This entry collects lattice parameter b, formation energy, minimum direct gap and effective electron mass of 8 crystals of space group P1, each obtained with PBE in the unnamed code.

```json
[
  {"crystal": "SiGeSnO6", "b (Å)": 5.280, "formation energy (eV/atom)": -1.884, "minimum direct gap (eV)": 2.98, "electron mass (mₑ)": 0.500},
  {"crystal": "LuYAl6O12", "b (Å)": 6.415, "formation energy (eV/atom)": -3.018, "minimum direct gap (eV)": 3.98, "electron mass (mₑ)": 0.381},
  {"crystal": "ScInSiGeO7", "b (Å)": 5.505, "formation energy (eV/atom)": -2.363, "minimum direct gap (eV)": 3.16, "electron mass (mₑ)": 0.436},
  {"crystal": "Sc2Al3CuO8", "b (Å)": 5.666, "formation energy (eV/atom)": -2.818, "minimum direct gap (eV)": 2.12, "electron mass (mₑ)": 0.522},
  {"crystal": "Zn4SiGe3N8", "b (Å)": 5.504, "formation energy (eV/atom)": -0.233, "minimum direct gap (eV)": 1.84, "electron mass (mₑ)": 0.212},
  {"crystal": "Al3Ga2CuO8", "b (Å)": 5.453, "formation energy (eV/atom)": -2.179, "minimum direct gap (eV)": 0.63, "electron mass (mₑ)": 0.624},
  {"crystal": "YAl6InO12", "b (Å)": 6.414, "formation energy (eV/atom)": -2.787, "minimum direct gap (eV)": 3.65, "electron mass (mₑ)": 0.368},
  {"crystal": "YInSiGeO7", "b (Å)": 5.618, "formation energy (eV/atom)": -2.399, "minimum direct gap (eV)": 3.11, "electron mass (mₑ)": 0.402}
]
```

Among these crystals, the largest minimum direct gap belongs to LuYAl6O12 and the smallest minimum direct gap to Al3Ga2CuO8. Where the minimum direct gap is larger, the lattice parameter b is mostly larger too. The tendency does not hold for SiGeSnO6 and Zn4SiGe3N8. With a larger minimum direct gap (2.98 eV against 1.84 eV), SiGeSnO6 still has a smaller lattice parameter b (5.280 Å against 5.504 Å). For the 3 crystals that contain yttrium, the mean minimum direct gap comes to 3.58 eV, while the other crystals give 2.15 eV.

Not every crystal listed here has necessarily been made. Some are known only from calculations, which cannot show whether synthesis is possible.